The table below lists the mean nearest-neighbour distance and band gap of 19 films that contain selenium. All values were calculated with PBEsol in GPAW.

| crystal | crystal structure | film | mean nearest-neighbour distance (Å) | band gap (eV) |
|---|---|---|---|---|
| Li2Se(111) | antifluorite | 3.4 Å | 2.55 | 3.14 |
| Zn3SeS2(11-20) | P3m1 | 7.7 Å | 2.29 | 2.25 |
| Zn5Te4Se(100) | Imm2 | 8.5 Å | 2.51 | 1.84 |
| MgSe(001) | rock salt | 13.6 Å | 2.68 | 1.80 |
| BaSe(001) | rock salt | 16.4 Å | 3.24 | 1.73 |
| Cd3SeS2(100) | Imm2 | 8.4 Å | 2.49 | 1.55 |
| HgSe(11-20) | wurtzite | 4.3 Å | 2.55 | 1.43 |
| Ge2SnSe3(11-20) | P3m1 | 4.0 Å | 2.60 | 0.97 |
| SnPbSe2(11-20) | R-3m | 8.5 Å | 2.78 | 0.77 |
| Ge4TeSeS2(010) | Cm | 7.9 Å | 2.51 | 0.73 |
| BaTiAg2Se4(001) | I222 | 12.6 Å | 2.55 | 0.71 |
| GeSe(11-20) | R3m | 11.7 Å | 2.58 | 0.58 |
| TeSe5(100) | C2 | 15.8 Å | 2.45 | 0.35 |
| CdSe(001) | rock salt | 17.0 Å | 2.76 | 0.00 |
| ScIn2Se3(001) | – | 8 Å, In at the surface | 2.73 | 0.00 |
| AuSe(010) | – | 8 Å, Au at the surface | 2.49 | 0.00 |
| KLiNb2Se4(11-20) | P-3m1 | 3.5 Å | 2.62 | 0.00 |
| Pt2Te3Se(010) | Cm | 4.0 Å | 2.52 | 0.00 |
| Pb3Te2Se(10-10) | P-3m1 | 3.9 Å | 2.90 | 0.00 |

No clear relation between the mean nearest-neighbour distance and the band gap was evident in this table. For Cd3SeS2(100) and Pt2Te3Se(010), the mean nearest-neighbour distance nearly coincided (2.49 Å against 2.52 Å), but the band gap did not (1.55 eV against 0.00 eV). The mean nearest-neighbour distance was largest for BaSe(001), at 3.24 Å, and smallest for Zn3SeS2(11-20), at 2.29 Å.